# Computed maximum atomic spin moment and distance to the site's neighbours across phosphorus-doped crystals

The table covers 8 phosphorus-doped crystals. Each row gives maximum atomic spin moment and distance to the site's neighbours as calculated with PBEsol, using the unnamed plane-wave code.

<table>
<tr><th>crystal</th><th>crystal structure</th><th>defect</th><th>max. spin moment of an atom (μB)</th><th>mean distance to neighbours (Å)</th></tr>
<tr><td>V2Mn2O7</td><td>C2/m</td><td>P-doped, cell of 33 atoms</td><td>3.7</td><td>2.2753</td></tr>
<tr><td>FeAg3C6N6</td><td>P-31m</td><td>P-doped, cell of 32 atoms</td><td>0.6</td><td>1.4842</td></tr>
<tr><td>TaBiO4</td><td>P-1</td><td>P-doped, cell of 24 atoms</td><td>0.5</td><td>2.5112</td></tr>
<tr><td>In2O3</td><td>R-3c</td><td>P-doped, cell of 30 atoms</td><td>0.5</td><td>2.5537</td></tr>
<tr><td>GeTe2O6</td><td>P2_1/c</td><td>P-doped, cell of 36 atoms</td><td>0.4</td><td>2.3873</td></tr>
<tr><td>Li2O</td><td>Pnma</td><td>P-doped, cell of 48 atoms</td><td>0.4</td><td>2.3291</td></tr>
<tr><td>Sr2TiGeO6</td><td>Fm-3m</td><td>P-doped, cell of 40 atoms</td><td>0.2</td><td>2.1824</td></tr>
<tr><td>Ti4Bi2O11</td><td>C2/m</td><td>P-doped, cell of 34 atoms</td><td>0.1</td><td>2.1955</td></tr>
</table>

In this table, the distance to the site's neighbours does not follow the maximum atomic spin moment in any clear way.